The table lists the density of states near the Fermi level and substitution energy of 9 hafnium-doped crystals, as calculated with PBEsol in Quantum ESPRESSO.

| crystal | crystal structure | defect | DOS within 0.4 eV of the Fermi level (states/eV per atom) | substitution energy (eV) |
|---|---|---|---|---|
| InN | rock salt | Hf-doped, cell of 32 atoms | 0.058 | -3.772 |
| ScN | rock salt | Hf-doped, cell of 32 atoms | 0.069 | -0.718 |
| Ti3CN2 | P-3m1 | Hf-doped, cell of 24 atoms | 0.360 | 0.296 |
| ZrTiTaN3 | P3m1 | Hf-doped, cell of 24 atoms | 0.368 | -1.603 |
| Zr2Ti3N5 | R-3m | Hf-doped, cell of 40 atoms | 0.369 | -0.055 |
| W | bcc | Hf-doped, cell of 32 atoms | 0.437 | -0.206 |
| Zr3Ti2Si3 | P6_3/mcm | Hf-doped, cell of 32 atoms | 0.574 | 0.262 |
| Ti4Nb3Al9 | P4/mmm | Hf-doped, cell of 32 atoms | 0.626 | 0.298 |
| TaMo | CsCl type | Hf-doped, cell of 32 atoms | 0.726 | 0.456 |

Crystals with a higher substitution energy tend to have a higher density of states near the Fermi level as well. Hf-doped Ti3CN2 does not follow this tendency. Compared with Hf-doped W, it has the higher substitution energy (0.296 eV against -0.206 eV), but the lower density of states near the Fermi level (0.360 states/eV per atom against 0.437 states/eV per atom). The 5 crystals that contain nitrogen have a mean substitution energy of -1.170 eV, the others one of 0.203 eV. With atoms exchanged with the pure elements as reference, the energies of the neutral defects are given.